**Point defects in crystals that contain bismuth: distance to the site's neighbours and change in volume per atom**

The table below covers 12 point defects in crystals that contain bismuth and gives the distance to the site's neighbours and change in volume per atom of each. PET-OMat-S+D3(BJ) calculations in UPET 0.3.1 supply every value.

| crystal | crystal structure | defect | mean distance to neighbours (Å) | change in volume (%) |
|---|---|---|---|---|
| Y2Bi2Te3Se3 | Cm | I-doped, cell of 30 atoms | 3.3018 | 1.624 |
| Si3Bi2O9 | P6_3/m | Pb-doped, cell of 28 atoms | 2.2701 | 0.860 |
| BiSbSe3 | R3m | Pb-doped, cell of 35 atoms | 3.0306 | 0.407 |
| InBi3Se6 | Cm | Hf-doped, cell of 30 atoms | 2.7088 | -0.681 |
| LaBiTe2O | P4/nmm | Se-doped, cell of 30 atoms | 2.6609 | -0.940 |
| BiSbTe2S | R3m | P-doped, +1% biaxial strain in the (0001) plane, cell of 35 atoms | 3.1281 | -1.312 |
| BiSe | P-3m1 | 16.7% Sb | 2.9110 | -1.344 |
| LuAl2BiO6 | R3 | Sc-doped, cell of 40 atoms | 2.2009 | -1.407 |
| Bi2TeSe2 | R-3m | 12.5% As | 2.8726 | -1.920 |
| Bi3SbTe6 | R3m | As-doped, cell of 30 atoms | 2.8502 | -1.947 |
| BiTe | P-3m1 | 16.7% Se | 3.1623 | -2.381 |
| BiSbBr6 | R3 | Si-doped, cell of 32 atoms | 2.4442 | -2.968 |

The change in volume per atom ranges from -2.968 % for Si-doped BiSbBr6 to 1.624 % for I-doped Y2Bi2Te3Se3. We see no clear link between the distance to the site's neighbours and the change in volume per atom across this table.